# Crystals that contain oxygen: band gaps

Calculated here with WC in FLEUR MaX-R8.1: band gaps of 14 crystals that contain oxygen, one row per crystal. For the structures, a prior PBEsol relaxation was used. Unlike the other columns, the mean atomic mass was not obtained from the calculations. It follows from the formula.

```
crystal                    mean atomic mass (u)  band gap (eV)
Ba2TaRuO6 (Fm-3m)                         65.27          0.000
Cu3IO (Pm-3m)                             66.71          0.000
LaFeO3 (cubic perovskite)                 48.55          0.000
NaTlO2 (R-3m)                             64.84          0.659
LiBiO3 (R-3c)                             52.78          0.684
ZnGeSn2O6 (R3)                            47.14          0.972
GaIn3O6 (R3)                              51.02          1.320
HfTiO4 (P4/mmm)                           48.39          1.375
ScInO3 (P6_3/mmc)                         41.55          2.310
CaTiO3 (I4/mcm)                           27.19          2.357
AlInO3 (C2/m)                             37.96          2.469
Zr2HfTiO8 (C222)                          44.73          3.009
LiGaO2 (R-3m)                             27.17          3.974
Al3GaO6 (R3)                              24.67          4.769
```

Crystals with a higher mean atomic mass tend to have a smaller band gap, though not in every case. Not every pair follows the tendency. The mean atomic mass of NaTlO2 is higher than that of LaFeO3 (64.84 u versus 48.55 u), while its band gap of 0.659 eV is larger than the 0.000 eV of LaFeO3. A further pair goes against the trend as well. Compared with CaTiO3, Zr2HfTiO8 has the higher mean atomic mass, 44.73 u against 27.19 u, but its band gap, at 3.009 eV, is larger than the 2.357 eV of CaTiO3.